This table summarizes lattice parameter a and density of 14 crystals of space group P-31m that contain oxygen, as computed at the PBEsol level with GPAW 26.7.0.

| crystal | a (Å) | density (g/cm³) |
|---|---|---|
| CdPbSb4O12 | 5.288 | 6.7 |
| MgW2O6 | 4.949 | 8.1 |
| BaW2O6 | 5.400 | 7.2 |
| CaCo2O6 | 4.831 | 4.2 |
| PbSb2O6 | 5.316 | 6.9 |
| CrIn2O6 | 5.202 | 6.3 |
| SrAs2O6 | 4.906 | 4.9 |
| CaAs2O6 | 4.874 | 4.5 |
| SrBi2O6 | 5.568 | 7.0 |
| SrW2O6 | 5.344 | 7.2 |
| PbAs2O6 | 4.929 | 6.5 |
| CdSb2O6 | 5.258 | 6.5 |
| CdAs2O6 | 4.881 | 5.9 |
| CaSb2O6 | 5.252 | 5.3 |

The data show a tendency for lattice parameter a to be larger where density is higher. This does not hold for MgW2O6 and CdPbSb4O12: MgW2O6 has the higher density (8.1 g/cm³ against 6.7 g/cm³), but its lattice parameter a is smaller (4.949 Å against 5.288 Å). Likewise, PbAs2O6 shows a higher density than CaSb2O6 (6.5 g/cm³ versus 5.3 g/cm³), while its lattice parameter a (4.929 Å) is smaller than that of CaSb2O6 (5.252 Å). Crystals that contain calcium (3 in total) have a mean density of 4.7 g/cm³, against 6.7 g/cm³ for the others.